## Band gaps of crystals of space group P3m1 that contain nitrogen

The table below lists the band gaps of 17 crystals of space group P3m1 that contain nitrogen, as calculated with LDA in GPAW. The structures used here are those obtained from a previous relaxation with PBE. Unlike the other quantities, the mean atomic mass is not calculated but derived from the chemical formula.

```
crystal    band gap (eV)  mean atomic mass (u)
YAl5N6             2.526                 25.65
ScAlGa2N4          2.425                 33.43
AlGa5N6            2.102                 38.30
ScGa5N6            1.977                 39.80
YGa5N6             1.589                 43.46
YAlBN3             1.573                 28.12
MgSiN2             1.411                 20.10
YScGaN3            0.752                 40.93
Ga5InN6            0.721                 45.62
ZnSiN2             0.641                 30.37
CdGePN             0.248                 57.51
ZnGeN2             0.000                 41.51
Ga8P3N5            0.000                 45.05
HfTaNb4N6          0.000                 67.93
TiMoN2             0.000                 42.96
TiTaNb4N6          0.000                 57.04
ZrTaNb4N6          0.000                 60.65
```

With a mean atomic mass of 43.46 u, YGa5N6 closely matches TiMoN2 (42.96 u), but the band gap of YGa5N6, 1.589 eV, is clearly distinct from the 0.000 eV of TiMoN2. Crystals with a higher mean atomic mass tend, on the whole, to have a smaller band gap. YGa5N6 departs from this trend. Its mean atomic mass is higher than that of ZnSiN2 (43.46 u against 30.37 u), yet its band gap is larger (1.589 eV against 0.641 eV). A mean band gap of 2.156 eV is found for the 4 crystals that contain aluminium, as against 0.565 eV for the rest of the table.